Calculated densities of crystals of four elements

The table below lists the densities of 9 crystals of four elements, as calculated with vdW-DF-cx in SIESTA. Note the difference in kind: the mean atomic mass comes from the formula, not from the calculations.

```
crystal	structure	density (g/cm³)	mean atomic mass (u)
LiNbSe2O7	Cmcm	4.22	34
Zr2Ti2NbN5	Immm	6.81	44
Si3SnPbC3	R3m	6.05	56
TiPbSO2	P4/mmm	6.95	64
NaTl2RhF6	Fm-3m	7.03	65
ZrHfCN	P3m1	10.03	74
Zr2Mo3Sn2C3	P3m1	6.88	74
WMoBr2N2	P-6m2	8.90	78
Lu4Ag2AuPt	R-3m	13.05	163
```

Crystals with a higher mean atomic mass mostly have a higher density as well. An exception is Zr2Mo3Sn2C3: its mean atomic mass is higher than that of NaTl2RhF6 (74 u against 65 u), yet its density is lower (6.88 g/cm³ against 7.03 g/cm³). In any crystal, density equals mean atomic mass over volume per atom. If the mass is given in u and the volume in Å³, the factor 1.6605 converts the result to g/cm³.